# Computed mean nearest-neighbour distance and formation energy, crystals of space group Cm

The table below lists the mean nearest-neighbour distance and formation energy of 14 crystals of space group Cm, which we calculate with HSE06 in the unnamed plane-wave code. We take the mean atomic mass from the formula, not from the calculations.

| crystal | mean nearest-neighbour distance (Å) | formation energy (eV/atom) | mean atomic mass (u) |
|---|---|---|---|
| ZnHg3Se4 | 2.574 | -0.437 | 122.9 |
| SrCa5Li3Pt3 | 2.781 | -0.526 | 74.5 |
| Zn3Al3Sb2AsSe3 | 2.486 | -0.618 | 69.4 |
| Pb4Se5S3 | 2.726 | 0.003 | 110.0 |
| GeSn2Te3Se | 2.837 | -0.164 | 110.3 |
| B4AsP3 | 1.966 | -0.375 | 26.4 |
| AlGa3GeSb2Te | 2.540 | -0.254 | 85.0 |
| Ga3BAs3N | 2.039 | -0.110 | 57.3 |
| In3Ag3TeSe5 | 2.746 | -0.402 | 99.2 |
| Mg2TeS | 2.548 | -1.257 | 52.1 |
| Ba3SrCaO5 | 2.527 | -2.625 | 62.0 |
| Mg2Cd3Te3Se2 | 2.687 | -0.878 | 92.7 |
| Pb4Se3S5 | 2.699 | 0.017 | 102.2 |
| B4As3P | 2.012 | -0.191 | 37.4 |

For mean nearest-neighbour distance, the values run between 1.966 Å for B4AsP3 and 2.837 Å for GeSn2Te3Se. In most cases, a larger mean nearest-neighbour distance goes together with a higher mean atomic mass. Compare SrCa5Li3Pt3 with ZnHg3Se4: SrCa5Li3Pt3 has the larger mean nearest-neighbour distance, 2.781 Å against 2.574 Å, while its mean atomic mass of 74.5 u is lower than the 122.9 u of ZnHg3Se4. The mean nearest-neighbour distance of ZnHg3Se4 (2.574 Å) is close to that of Mg2TeS (2.548 Å), while their mean atomic masses differ clearly: 122.9 u against 52.1 u.